### Computed values for crystals that contain tin: mean nearest-neighbour distance and density

The following data cover 15 crystals that contain tin. Their mean nearest-neighbour distance and density were calculated with PET-MAD-S 1.6, using UPET 0.3.1. Unlike the other values, the mean atomic mass is fixed by the formula and was not calculated.

| crystal | structure | mean nearest-neighbour distance (Å) | density (g/cm³) | mean atomic mass (u) |
|---|---|---|---|---|
| Mg2SiSnN4 | I-4 | 1.8847 | 4.3 | 31.43 |
| NaCuSnN2 | P-4m2 | 2.2337 | 5.0 | 46.65 |
| SnO2 | P3_221 | 1.9458 | 5.0 | 50.24 |
| Si3Sn | Pmn2_1 | 2.4067 | 3.6 | 50.74 |
| SrSnO3 | P4/mbm | 2.1627 | 6.4 | 50.87 |
| ZnSnN2 | Pca2_1 | 2.0219 | 6.5 | 53.03 |
| Ge2Sn3C | P3m1 | 2.4221 | 5.8 | 85.57 |
| Sn2P | I4_1/amd | 2.7634 | 6.3 | 89.46 |
| CoCuSn2 | P-3m1 | 2.5695 | 8.5 | 89.97 |
| SiSn3 | Imm2 | 2.6204 | 5.1 | 96.05 |
| Ru2Sn3 | P-4c2 | 2.5925 | 9.7 | 111.65 |
| Sn3Te2Se | P-3m1 | 3.1095 | 6.2 | 115.05 |
| CaLa3Sn2 | P-3m1 | 3.3148 | 6.1 | 115.70 |
| BaNiSnTe4 | I-4 | 2.7480 | 6.2 | 117.88 |
| CuAu3Sn4 | P-3m1 | 2.7339 | 10.7 | 141.16 |

On the whole, a larger mean nearest-neighbour distance goes with a higher mean atomic mass. One departure from the tendency involves Sn2P and Ru2Sn3. Although Sn2P has the larger mean nearest-neighbour distance of the two, at 2.7634 Å against 2.5925 Å, its mean atomic mass of 89.46 u is lower than the 111.65 u of Ru2Sn3. At 3.3148 Å, the mean nearest-neighbour distance of CaLa3Sn2 is the largest in the table. The mean nearest-neighbour distance of Mg2SiSnN4, at 1.8847 Å, is the smallest.